# Defect formation energy, maximum shift of a host atom, outward shift of the neighbours and density of states near the Fermi level of point defects in crystals that contain aluminium

Here we look at 9 point defects in crystals that contain aluminium. For each one, the defect formation energy, maximum shift of a host atom, outward shift of the neighbours and density of states near the Fermi level were computed with PBEsol, using VASP, and the results are collected in the table.

| crystal | crystal structure | defect | defect formation energy (eV) | max. shift of a host atom (Å) | mean outward shift of neighbours (Å) | DOS within 0.4 eV of the Fermi level (states/eV per atom) |
|---|---|---|---|---|---|---|
| Al8C3N4 | R-3m | Al-on-C antisite (6-fold site), cell of 45 atoms | 5.3 | 0.251 | 0.2 | 0.1 |
| AlRu | CsCl type | Al vacancy, cell of 31 atoms | 4.6 | 0.069 | -0.1 | 0.8 |
| AlPtMo6 | Pm-3 | Pt vacancy, cell of 31 atoms | 4.4 | 0.054 | -0.1 | 0.7 |
| AlRe2 | I4/mmm | Al vacancy, cell of 26 atoms | 3.3 | 0.068 | 0.0 | 0.5 |
| Al3Pt2 | P-3m1 | Pt vacancy, cell of 44 atoms | 3.1 | 0.086 | 0.0 | 0.2 |
| Hf4Al6AgAu | C2/m | Al vacancy (next to 4 Al and 2 Au), cell of 35 atoms | 2.4 | 0.165 | -0.1 | 0.7 |
| Ti3Al8Mo | Imm2 | Al vacancy (site 1 of 8), cell of 23 atoms | 2.0 | 0.097 | -0.1 | 0.5 |
| Al5Mo | P6_322 | Mo vacancy, cell of 47 atoms | 1.6 | 0.056 | 0.0 | 0.2 |
| Al7Cu | C2/m | Cu vacancy, cell of 31 atoms | 0.7 | 0.058 | 0.0 | 0.4 |

The highest density of states near the Fermi level belongs to the Al vacancy in AlRu (0.8 states/eV per atom), the lowest to the Al-on-C antisite in Al8C3N4 (0.1 states/eV per atom). A crystal with a higher density of states near the Fermi level will, more often than not, have a smaller outward shift of the neighbours. All defects are taken as neutral. Their energies refer to atoms exchanged with the pure elements.